Calculated distance to the site's neighbours and change in volume per atom for point defects in crystals that contain carbon

Here are 11 point defects in crystals that contain carbon. For each I give the distance to the site's neighbours and change in volume per atom as I calculated them at the LDA level with the unnamed plane-wave code.

```
crystal    crystal structure                      defect  mean distance to neighbours (Å)  change in volume (%)
VC                 rock salt                    6.25% Ti                           2.0718                  0.75
Hf4CN2                I4/mmm   S-doped, cell of 35 atoms                           2.4151                  2.58
Ti5Al2C3                R-3m  Nb-doped, cell of 40 atoms                           2.1885                  0.50
SrCaAs4C2               Pmmm  La-doped, cell of 32 atoms                           2.6471                 −1.10
Sc4C3                   R-3m                     16.7% N                           2.3487                 −1.70
TiTa3C3                  R3m                     8.33% P                           2.3145                  2.90
ZrHfC                 Pmn2_1  Ti-doped, cell of 24 atoms                           2.1494                 −1.16
Nb2CN                   R-3m  Bi-doped, cell of 28 atoms                           2.3418                  3.28
TiSiC2                  P3m1   P-doped, cell of 48 atoms                           2.2712                  2.05
Si4Ge2C                   Cm  Mg-doped, cell of 28 atoms                           2.0814                  0.93
Nb4P3C                  P3m1                     5.56% S                           2.5717                  0.09
```

I can't find any clear relation between distance to the site's neighbours and change in volume per atom in this table. Although Sc4C3 with 16.7% N and Bi-doped Nb2CN are about level in distance to the site's neighbours, at 2.3487 Å and 2.3418 Å, they are well apart in change in volume per atom, at −1.70 % and 3.28 %.